The numbers in this table are calculated, not measured: density and volume per atom for 6 crystals of space group Pm-3m that contain oxygen, from PET-OMAD-S+D3(BJ) runs in UPET. The mean atomic mass doesn't depend on the calculations at all. It follows from the formula.

```
crystal  density (g/cm³)  volume per atom (Å³)  mean atomic mass (u)
Sr4S3O               4.0                23.717                 57.83
Sr4SO3               4.7                19.131                 53.82
Sr3MgO4              4.9                14.973                 43.90
SrMg3O4              4.0                11.544                 28.07
Li3ClO               2.2                10.751                 14.45
Mg3ZnO4              4.5                 9.245                 25.29
```

On the whole, crystals with a larger volume per atom also have a higher mean atomic mass, though not every pair follows this. Compare Li3ClO with Mg3ZnO4: volume per atom is 10.751 Å³ and 9.245 Å³, mean atomic mass is 14.45 u and 25.29 u. So Li3ClO has the larger volume per atom but the lower mean atomic mass. The volume per atom runs from 9.245 Å³ for Mg3ZnO4 up to 23.717 Å³ for Sr4S3O. Mean volume per atom: 11.921 Å³ for the 3 crystals that contain magnesium, 17.866 Å³ for all others.